Each of the 6 crystals of space group Cc in the table has its formation energy and effective electron mass from a calculation with rev-vdW-DF2, run in VASP.

\begin{tabular}{lrr}
\hline
crystal & formation energy (eV/atom) & electron mass (mₑ) \\
\hline
Ge4Se3S & -0.2857 & 0.25 \\
Ge3SnSe4 & -0.3009 & 0.22 \\
Ge2SeS & -0.3144 & 0.25 \\
PtBrCl & -0.3798 & 0.60 \\
GeSnS2 & -0.4946 & 0.25 \\
PdBrCl & -0.5366 & 0.65 \\
\hline
\end{tabular}

As a rule, though not without exceptions, a larger effective electron mass goes with a lower formation energy in this table. The tendency does not hold for Ge4Se3S and Ge3SnSe4. The effective electron mass of Ge4Se3S is larger (0.25 mₑ against 0.22 mₑ), but its formation energy is higher (-0.2857 eV/atom against -0.3009 eV/atom). The effective electron mass ranges from 0.22 mₑ for Ge3SnSe4 to 0.65 mₑ for PdBrCl.